# Crystals that contain titanium and their minimum optical phonon frequency, maximum zone-centre phonon frequency without LO shift and volume per atom

Here we have 8 crystals that contain titanium, and for each of them the minimum optical phonon frequency, maximum zone-centre phonon frequency without LO shift and volume per atom as calculated with PBEsol. The calculations were run in Quantum ESPRESSO 7.5.

| crystal | min. optical phonon at Γ (cm⁻¹) | max. phonon at Γ, no LO shift (cm⁻¹) | volume per atom (Å³) |
|---|---|---|---|
| TiPtGe (half-Heusler) | 199.09 | 248 | 17.3 |
| Ti4PdPt3Ge4 (P-43m) | 105.01 | 290 | 17.2 |
| TiS (NiAs type) | 255.32 | 362 | 14.3 |
| TiCoSi (half-Heusler) | 213.52 | 320 | 13.9 |
| TiGeO3 (cubic perovskite) | -242.56 | 576 | 11.3 |
| Ti4AlN3 (P6_3/mmc) | 69.28 | 624 | 11.1 |
| ZrTiO4 (P-4m2) | -146.59 | 672 | 10.4 |
| Li2TiO3 (Immm) | -191.64 | 616 | 8.5 |

The largest volume per atom in the table belongs to TiPtGe, at 17.3 Å³, and the smallest to Li2TiO3, at 8.5 Å³. On the whole, crystals with a higher maximum zone-centre phonon frequency without LO shift have a smaller volume per atom, though there are exceptions.

The tendency does not always hold. For TiS the maximum zone-centre phonon frequency without LO shift is 362 cm⁻¹, for TiCoSi it is 320 cm⁻¹. The volume per atom of TiS is 14.3 Å³, which is larger than the 13.9 Å³ of TiCoSi. The mean volume per atom is 10.1 Å³ for the 3 crystals that contain oxygen and 14.8 Å³ for all the others.

In this table, a negative phonon frequency should be read as an imaginary frequency, and an imaginary frequency tells us that the structure is not stable in this form.